### Calculated volume per atom and density of crystals that contain selenium

Calculated values of the volume per atom and density are presented for 9 crystals that contain selenium. The calculations were carried out with ABINIT at the LDA level. The mean atomic mass requires no calculation, as it is fixed by the chemical formula.

| crystal | structure | mean atomic mass (u) | volume per atom (Å³) | density (g/cm³) |
|---|---|---|---|---|
| Na2Se | antifluorite | 42 | 24.475 | 2.8 |
| ZrSeS | P3m1 | 67 | 22.337 | 5.0 |
| GeSeS | P3m1 | 61 | 20.121 | 5.1 |
| GeSe | R3m | 76 | 21.290 | 5.9 |
| SnSe2 | CdI2 type | 92 | 24.543 | 6.2 |
| SrHfSe3 | cubic perovskite | 101 | 26.277 | 6.4 |
| SnSe | rock salt | 99 | 25.632 | 6.4 |
| HfSeS | P3m1 | 97 | 21.896 | 7.3 |
| Pb3TeSeS | P3m1 | 143 | 28.204 | 8.4 |

On the whole, the data show a positive tendency, with a larger volume per atom mostly found alongside a higher mean atomic mass. Comparing GeSe with Na2Se illustrates a departure from the trend. With a mean atomic mass of 76 u against 42 u, GeSe might be expected to follow the pattern, yet its volume per atom of 21.290 Å³ is smaller than the 24.475 Å³ found for Na2Se. Across the table, the volume per atom spans from 20.121 Å³ in GeSeS up to 28.204 Å³ in Pb3TeSeS.